Density of states near the Fermi level, maximum atomic spin moment and degree of spin polarisation near the Fermi level in a set of crystals of three elements

This table covers density of states near the Fermi level, maximum atomic spin moment and degree of spin polarisation near the Fermi level for 7 crystals of three elements. The numbers come from calculations. They were run in FLEUR MaX-R8.1 with PW91. These calculations used fixed structures. They had been relaxed earlier with PBE. The mean atomic mass is known from the formula alone. The calculations do not produce it.

```
crystal   structure  DOS within 0.2 eV of the Fermi level (states/eV per atom)  max. spin moment of an atom (μB)  mean atomic mass (u)  degree of spin polarisation (%)
FeAgPd6      P4/mmm                                                      1.023                             3.342                 100.3                            28.28
Mn3AlC        Pm-3m                                                      0.753                             1.265                  40.8                            42.29
CrCoGe2        P2_1                                                      0.709                             0.817                  64.0                            17.82
Mn2Co2N        Cmmm                                                      0.702                             2.457                  48.3                            29.85
FePtB          Fmmm                                                      0.620                             2.408                  87.2                            34.80
TiAl3Co4      Im-3m                                                      0.544                             0.238                  45.6                            42.75
HfAl3Co4      Im-3m                                                      0.530                             0.279                  61.9                            42.24
```

Compare the density of states near the Fermi level with the maximum atomic spin moment. Crystals with a higher density of states near the Fermi level mostly have a larger maximum atomic spin moment too. This is a tendency, not a rule. Not every pair fits. Mn3AlC has the higher density of states near the Fermi level, 0.753 states/eV per atom compared with 0.702 states/eV per atom for Mn2Co2N. Its maximum atomic spin moment, 1.265 μB, is smaller than the 2.457 μB of Mn2Co2N. The same kind of exception appears with CrCoGe2 and FePtB. CrCoGe2 has the higher density of states near the Fermi level of the two. It has 0.709 states/eV per atom, and FePtB has 0.620 states/eV per atom. The maximum atomic spin moment of CrCoGe2 is nonetheless smaller. CrCoGe2 has 0.817 μB, and FePtB has 2.408 μB. FeAgPd6 has the largest maximum atomic spin moment in the table, at 3.342 μB. TiAl3Co4 has the smallest, at 0.238 μB.